The following table contains calculated defect formation energy and maximum gap near the Fermi level for 11 point defects in crystals that contain oxygen. The calculations used PBE as implemented in GPAW 26.7.0.

```
crystal    crystal structure                                                               defect  defect formation energy (eV)  max. gap near the Fermi level (eV)
WO3                ReO3 type                                          O vacancy, cell of 31 atoms                         0.439                               0.624
Si3GeO8                 Cmmm                            O vacancy (site 2 of 3), cell of 23 atoms                         4.911                               2.883
Mg5Zn2O7                C2/m                    Zn-on-Mg antisite (site 3 of 3), cell of 28 atoms                         2.820                               2.599
Ba2ZnHgO4             P4/mmm  Hg vacancy, +2% biaxial strain in the (001) plane, cell of 31 atoms                         1.569                               0.987
La2LuY3O9                 Cm                     Lu-on-Y antisite (site 3 of 3), cell of 30 atoms                         0.259                               3.639
Zr2SiGeO8               Cmm2                            O vacancy (site 3 of 4), cell of 23 atoms                         4.306                               2.517
AlInO3                   R3c                                     O interstitial, cell of 41 atoms                         2.822                               2.085
ScFeO3                   R3c                                  Fe-on-Sc antisite, cell of 40 atoms                         5.832                               0.868
SiO2                P4_12_12                                          O vacancy, cell of 23 atoms                         0.847                               5.537
ScAlBi2O6                 R3                           O vacancy (next to 1 Al), cell of 29 atoms                         4.410                               1.103
LaYNb2O8                  C2                            O vacancy (site 1 of 4), cell of 23 atoms                         5.667                               2.549
```

Among the crystals listed, the defect formation energy gives no clear indication of the maximum gap near the Fermi level. The mean maximum gap near the Fermi level is 3.646 eV for the 3 crystals that contain silicon and 1.807 eV for the rest.

Defect energies are stated for neutral defects, with the pure elements as the reservoir for atoms added or removed.